# Point defects in crystals that contain zinc: maximum atomic spin moment and maximum gap near the Fermi level

For 9 point defects in crystals that contain zinc, the maximum atomic spin moment and maximum gap near the Fermi level were calculated with r2SCAN+rVV10, using the unnamed code. The results are collected in the table that follows. Relaxation of the crystal structures preceded these calculations and was carried out with r2SCAN.

```
crystal	crystal structure	defect	max. spin moment of an atom (μB)	max. gap near the Fermi level (eV)
ScZn3GaO6	R3m	Zn vacancy (site 3 of 3), cell of 32 atoms	0.44	2.137
Cu2ZnSnS4	I-42m	Fe-doped, cell of 32 atoms	3.59	0.221
ZnSe	zinc blende	close pair of Fe dopants, cell of 54 atoms	3.44	0.683
ZnGa2S4	I-4	Ga vacancy (site 2 of 2), cell of 34 atoms	0.37	2.354
Mg2ZnHgO4	Amm2	Zn vacancy, cell of 31 atoms	0.34	1.181
MgZnO2	C2/m	Au-doped, cell of 24 atoms	0.47	0.510
ZnF2	Pbcn	F vacancy, cell of 23 atoms	0.06	2.740
Zn4SiSnO8	F-43m	P-doped, cell of 56 atoms	0.26	0.794
ZnTe	zinc blende	Ru-doped, cell of 32 atoms	1.47	0.701
```

Where the maximum gap near the Fermi level is larger, the maximum atomic spin moment is generally smaller. One departure from the rule concerns the Zn vacancy in ScZn3GaO6 and P-doped Zn4SiSnO8. Although the Zn vacancy in ScZn3GaO6 has the larger maximum gap near the Fermi level (2.137 eV, compared with 0.794 eV), its maximum atomic spin moment of 0.44 μB is larger than the 0.26 μB of P-doped Zn4SiSnO8. The largest maximum gap near the Fermi level in the table belongs to the F vacancy in ZnF2 (2.740 eV), the smallest to Fe-doped Cu2ZnSnS4 (0.221 eV).